mBJ calculations in VASP 6.6.1 gave the band gap, effective hole mass and effective electron mass listed here for 9 crystals of four elements. Structures: relaxed with PBEsol before these calculations. Mean atomic mass comes from the formula, not from the calculations.

```
crystal,band gap (eV),hole mass (mₑ),mean atomic mass (u),electron mass (mₑ)
LuTa2AlO8 (Immm),3.7,1.53,58,1.221
Al2Ga2Bi2S9 (Pbam),2.0,2.70,60,0.408
Mg8Te3Se4S (R-3m),1.4,0.40,58,0.295
TiSnPb2O6 (I4mm),3.0,0.73,68,0.461
ZnCd3Te2Se2 (Pm),1.7,0.39,102,0.177
ZnCd3Se2S2 (P3m1),2.1,0.55,78,0.219
Al2Ga2InN5 (R3m),1.9,0.84,38,0.290
AlGaInAs3 (P3m1),1.0,0.21,73,0.100
ZrSiGeN4 (Cm),1.2,0.87,35,0.277
```

Where the effective electron mass is larger, the effective hole mass tends to be larger too. Mg8Te3Se4S goes against this: its effective electron mass is larger than that of ZrSiGeN4 (0.295 mₑ against 0.277 mₑ), yet its effective hole mass is smaller (0.40 mₑ against 0.87 mₑ). The effective electron mass is largest for LuTa2AlO8, at 1.221 mₑ, and smallest for AlGaInAs3, at 0.100 mₑ.